r2SCAN+SOC calculations performed in the unnamed code provide the band gap and effective hole mass of the 10 crystals of three elements collected here. All values refer to crystal structures that had been relaxed with r2SCAN in an earlier step.

```
crystal   structure  band gap (eV)  hole mass (mₑ)
LaHS         P4/nmm          0.391           0.503
Si7Ge2Sn         Cm          0.427           0.192
HfTiS4        P-4m2          0.496           0.344
MgNb2S4        Pnnm          0.618           0.526
Y2AlN3         C2/m          1.038           0.370
Si7SnC8        P3m1          1.156           0.738
AlIn2N3        C2/m          1.173           0.467
AlGa2N3        C2/m          1.506           0.659
Sr3Ti2O7     I4/mmm          2.345           1.422
Sr3Sn2O7     I4/mmm          2.965           1.346
```

Effective hole mass and band gap are positively correlated in this set: crystals whose effective hole mass is larger mostly have a larger band gap. One exception concerns LaHS and HfTiS4. The effective hole mass is larger for LaHS (0.503 mₑ) than for HfTiS4 (0.344 mₑ), whereas the band gap is smaller for LaHS (0.391 eV) than for HfTiS4 (0.496 eV).